**Mean nearest-neighbour distance, density and formation energy for a set of crystals that contain niobium**

Each of the 17 crystals that contain niobium below was calculated with SevenNet-0 in SevenNet, and the table gives the resulting mean nearest-neighbour distance, density and formation energy.

```
crystal              mean nearest-neighbour distance (Å)  density (g/cm³)  formation energy (eV/atom)
HfNbCr2Mo4 (P4/mmm)                                 2.73              9.9                        0.01
TaNbW2 (P2/m)                                       2.80             15.6                       −0.15
NbMnRu2 (Heusler)                                   2.69              9.7                       −0.19
TiNbAlMo (F-43m)                                    2.77              6.7                       −0.31
Ta2NbAl9 (C2/m)                                     2.72              6.0                       −0.35
TiNbGe4 (F222)                                      2.68              7.3                       −0.43
Nb4As3C (Pmmm)                                      2.41              7.7                       −0.48
Nb5B6 (Cmmm)                                        2.11              7.3                       −0.80
TaNbN2 (P-6)                                        2.09             10.7                       −0.93
Li2Nb2N3F3 (C2)                                     1.92              4.1                       −1.76
NbSbO4 (P4/mmm)                                     2.20              6.6                       −1.79
KNb2CuO6 (R32)                                      2.08              5.2                       −2.08
NaNbO2 (P6_3/mmc)                                   2.21              5.4                       −2.21
KLiNb2O6 (R32)                                      2.11              4.3                       −2.42
HfNb3O8 (Pmmm)                                      2.06              6.5                       −2.70
LuNbO4 (P-4m2)                                      2.11              8.2                       −2.97
YNbO4 (I-4m2)                                       2.04              4.4                       −3.03
```

As a tendency, the crystals with the higher formation energies are also those with the larger mean nearest-neighbour distances, with some exceptions. One case against the tendency: Li2Nb2N3F3 has a formation energy of −1.76 eV/atom and LuNbO4 one of −2.97 eV/atom, but the mean nearest-neighbour distance of Li2Nb2N3F3 (1.92 Å) is smaller than that of LuNbO4 (2.11 Å). Split by whether they contain oxygen, the crystals give mean formation energies of −2.46 eV/atom (the 7 that do) and −0.54 eV/atom (the rest).